For 7 films with (0001) faces, the ionisation energy, electron affinity and band gap were calculated with GPAW 26.7.0 at the PBEsol level and are given in the table. The crystal structures had been relaxed with LDA before these calculations.

| crystal | crystal structure | film | ionisation energy (eV) | electron affinity (eV) | band gap (eV) |
|---|---|---|---|---|---|
| GeO2(0001) | P3_221 | 7.5 Å | 8.025 | 5.0 | 2.976 |
| Si15P2N18(0001) | – | 7 Å, P at the surface | 5.624 | 4.3 | 1.327 |
| Bi(0001) | R-3m | 3.8 Å | 4.714 | 4.2 | 0.482 |
| SiSn(0001) | R-3m | 20.6 Å, H-capped | 4.487 | 4.0 | 0.531 |
| Si15As2N18(0001) | – | 7 Å, As at the surface | 5.169 | 3.9 | 1.221 |
| Si3N4(0001) | – | 7 Å, N at the surface | 5.557 | 3.8 | 1.770 |
| Si15Sb2N18(0001) | – | 7 Å, Sb at the surface | 5.067 | 3.6 | 1.513 |

The band gap is largest for GeO2(0001) (2.976 eV) and smallest for Bi(0001) (0.482 eV). A higher ionisation energy usually goes together with a larger band gap in this table. One exception is Si15P2N18(0001). Its ionisation energy is higher than that of Si3N4(0001) (5.624 eV against 5.557 eV), but its band gap, 1.327 eV, is smaller than that of Si3N4(0001), 1.770 eV.